Calculated mean nearest-neighbour distance and density of 9 crystals that contain bismuth. Method PET-OMat-S, program UPET. Mean atomic mass comes from the formula alone.

\begin{tabular}{lrrrr}
\hline
crystal & structure & mean atomic mass (u) & mean nearest-neighbour distance (Å) & density (g/cm³) \\
\hline
Al3GaBiAs3 & R3m & 73.1 & 2.515 & 4.688 \\
Hf3Bi & P6\_3/mmc & 186.1 & 3.110 & 13.544 \\
Mg2TaBiN4 & I-4m2 & 61.8 & 2.208 & 8.263 \\
KSn2BiO6 & P4/mmm & 58.1 & 2.207 & 6.997 \\
V3Bi3N8 & Pm & 63.7 & 1.953 & 6.472 \\
Y4Bi2S3 & P-6m2 & 96.6 & 2.840 & 5.596 \\
Al2BiSb & P-4m2 & 96.2 & 2.731 & 5.021 \\
DyBi & rock salt & 185.7 & 3.166 & 9.719 \\
SmBi & rock salt & 179.7 & 3.222 & 8.919 \\
\hline
\end{tabular}

Mean nearest-neighbour distance ranges from 1.953 Å for V3Bi3N8 to 3.222 Å for SmBi. Mean atomic mass and mean nearest-neighbour distance tend to rise together in this table. For Hf3Bi the mean atomic mass is higher than for SmBi (186.1 u, 179.7 u), but the mean nearest-neighbour distance is smaller (3.110 Å, 3.222 Å).

Some of these crystals exist only on paper, and calculations of this kind cannot tell whether they can be made.